Calculated surface energy and work function of films that contain arsenic

This table contains calculated surface energy and work function for 7 films that contain arsenic. Method: PBEsol. Program: VASP 6.6.1.

| crystal | crystal structure | film | surface energy (J/m²) | work function (eV) |
|---|---|---|---|---|
| ZrAs2(001) | Pnma | 4.5 Å | 1.2 | 4.86 |
| RhAs2(001) | P2_1/c | 11.2 Å | 1.2 | 4.80 |
| Nb2AsP(100) | Pmm2 | 15.2 Å | 2.6 | 4.64 |
| Ta2As3P(010) | Cm | 10.0 Å | 1.9 | 4.63 |
| CaPd2As2(100) | I4/mmm | 4.3 Å | 0.8 | 4.23 |
| BaCu2AsP(100) | I4mm | 6.1 Å | 0.9 | 3.86 |
| SrNiAgAs2(100) | I-4m2 | 4.3 Å | 0.7 | 3.75 |

Across the table, the work function ranges from 3.75 eV for SrNiAgAs2(100) to 4.86 eV for ZrAs2(001). Crystals with a higher surface energy tend to have a larger work function. The tendency does not hold in every case. Compare Nb2AsP(100) and ZrAs2(001): the former has the higher surface energy (2.6 J/m² against 1.2 J/m²), but its work function is smaller (4.64 eV against 4.86 eV).